The following table presents calculated values of the formation energy, density and mean nearest-neighbour distance for 14 crystals of space group F-43m. The calculations were performed in VASP with PBEsol. The column for the mean atomic mass is derived from the formula of each crystal rather than from the calculations.

| crystal | formation energy (eV/atom) | density (g/cm³) | mean nearest-neighbour distance (Å) | mean atomic mass (u) |
|---|---|---|---|---|
| TiAlIr4 | −0.1704 | 14.95 | 2.6911 | 140.6 |
| HfSn5N8 | −0.2301 | 7.96 | 2.1116 | 63.1 |
| Cr4AlS8 | −0.8335 | 4.07 | 2.2118 | 37.8 |
| KLaTiBiO6 | −2.3080 | 6.43 | 2.1476 | 53.1 |
| CsRbPtI6 | −1.0157 | 5.53 | 2.9607 | 130.5 |
| CrFeNi4S8 | −0.4718 | 4.93 | 2.1526 | 42.8 |
| YHfFe4 | −0.1933 | 9.50 | 2.6088 | 81.8 |
| BaSrNiSbO6 | −1.9619 | 6.71 | 2.1267 | 50.1 |
| BaLaAg4 | −0.1139 | 8.39 | 3.0749 | 118.0 |
| LaScIr4 | −0.6529 | 14.98 | 2.7986 | 158.8 |
| SnSiO4 | −2.0408 | 2.60 | 1.6640 | 35.1 |
| CoNi2Mo | 0.0704 | 9.85 | 2.4609 | 68.1 |
| TiNbCu4 | 0.0506 | 8.22 | 2.5529 | 65.8 |
| InCuPtPb | 0.0565 | 12.85 | 2.8994 | 145.2 |

Of the crystals in the table, BaLaAg4 has the largest mean nearest-neighbour distance (3.0749 Å) and SnSiO4 the smallest (1.6640 Å). On the whole, the mean atomic mass is higher where the mean nearest-neighbour distance is larger. The tendency does not hold for Cr4AlS8 and HfSn5N8. The mean nearest-neighbour distance is 2.2118 Å for Cr4AlS8 and 2.1116 Å for HfSn5N8, but the mean atomic mass of Cr4AlS8, 37.8 u, is lower than the 63.1 u of HfSn5N8.